**The density and elastic constant C13 of crystals that contain antimony**

Below are calculated values of the density and elastic constant C13 for 11 crystals that contain antimony. The method is LDA, and the program is CP2K.

| crystal | structure | density (g/cm³) | C13 (GPa) |
|---|---|---|---|
| AlSbTe2Se | R3m | 6.01 | 21.6 |
| Al2GaSb3 | P3m1 | 4.80 | 28.6 |
| Al4Sb3As | P3m1 | 4.24 | 28.9 |
| SnSb2Te2Se2 | R3m | 6.52 | 30.1 |
| Al4Sb3As | R3m | 4.24 | 31.1 |
| Bi2SbSe3 | P3m1 | 7.78 | 32.9 |
| Si3Sb4 | P6_3/m | 4.38 | 34.9 |
| ZnSnSb2 | I-42d | 5.90 | 37.5 |
| GaB2SbAs2 | P3m1 | 5.71 | 39.6 |
| Ga2SbAs | P-4m2 | 5.59 | 44.7 |
| B3SbAs2 | I-4m2 | 5.77 | 67.5 |

No clear link between the density and the elastic constant C13 can be seen here.